### Computed Young's modulus, formation energy, density and mean nearest-neighbour distance for crystals of three elements

This table gathers Young's modulus, formation energy, density and mean nearest-neighbour distance for 10 crystals of three elements. All of them came from PET-MAD-S 1.6 calculations run in UPET.

```
crystal	Young's modulus (GPa)	formation energy (eV/atom)	density (g/cm³)	mean nearest-neighbour distance (Å)
GaBP2 (Ima2)	197	-0.26	3.8	2.08
TiVSi4 (C2/m)	242	-0.43	4.4	2.45
LaLuF6 (P2/m)	74	-4.36	5.7	2.27
Sn2Sb2Te5 (P-1)	44	-0.18	6.0	2.97
CaPb3F8 (Pm-3m)	76	-3.00	6.9	2.45
Li2HgSn (F-43m)	30	-0.35	7.1	2.93
VMoC2 (Pmma)	506	-0.17	7.2	2.13
In2MoB2 (Imm2)	116	0.39	7.4	2.10
Ta5NbC6 (Pmmm)	348	-0.73	13.3	2.23
Zr3HfRe8 (P3m1)	84	-0.42	15.5	2.74
```

Broadly, the crystals with the higher Young's moduli were those with the smaller mean nearest-neighbour distances. The tendency did not hold for TiVSi4 and In2MoB2. Although TiVSi4 had the higher Young's modulus, 242 GPa against 116 GPa, its mean nearest-neighbour distance was larger (2.45 Å against 2.10 Å). The expected order also failed to hold for VMoC2 and GaBP2. It was VMoC2 that had the higher Young's modulus, 506 GPa against 197 GPa, but the mean nearest-neighbour distance of VMoC2 was larger, 2.13 Å against 2.08 Å for GaBP2. At one end of the range was VMoC2, with a Young's modulus of 506 GPa. At the other was Li2HgSn, with 30 GPa.